Calculations with PET-MAD-S 1.6 in UPET gave the transverse speed of sound, bulk modulus, longitudinal speed of sound and volume per atom listed here for 16 crystals of three elements.

```
crystal           transverse speed of sound (km/s)  bulk modulus (GPa)  longitudinal speed of sound (km/s)  volume per atom (Å³)
MgSiN2 (P3m1)                                5.623              155.57                                 9.6                 10.80
TiMoN2 (Pnnm)                                4.653              254.40                                 8.0                  9.94
Zr6CN5 (P-3m1)                               4.456              212.18                                 7.5                 12.32
YGa2N3 (P-3m1)                               3.748              209.47                                 7.0                 11.05
HfMo2N3 (Cm)                                 3.768              268.97                                 6.6                 10.72
HfTaC2 (P4/mmm)                              3.414              240.96                                 5.8                 11.70
Ta3W3C5 (Cm)                                 3.114              312.66                                 5.8                 11.30
ZrHf3N4 (I4/mmm)                             3.274              224.69                                 5.7                 11.76
Al2GaAs3 (P3m1)                              3.077               67.13                                 5.3                 22.88
Ga2In3As5 (Imm2)                             2.375               57.42                                 4.2                 26.10
TaNb3W4 (Cmmm)                               2.193              164.93                                 4.2                 16.99
CuAg2Sn (P2_1/m)                             1.503               87.50                                 3.5                 17.32
ZnHgSe2 (P3m1)                               1.680               52.13                                 3.4                 26.13
Cd2Hg5S7 (R3m)                               1.342               55.60                                 3.3                 25.93
TlAgSe2 (I-42d)                              1.289               46.83                                 3.0                 29.05
KTlI2 (P-3m1)                                1.105               13.13                                 2.1                 44.28
```

KTlI2 had the largest volume per atom, 44.28 Å³, and TiMoN2 the smallest, 9.94 Å³. As a tendency, crystals with a larger volume per atom showed a lower longitudinal speed of sound. One exception was Zr6CN5: its volume per atom was larger than that of Ta3W3C5 (12.32 Å³ against 11.30 Å³), yet its longitudinal speed of sound was higher (7.5 km/s against 5.8 km/s).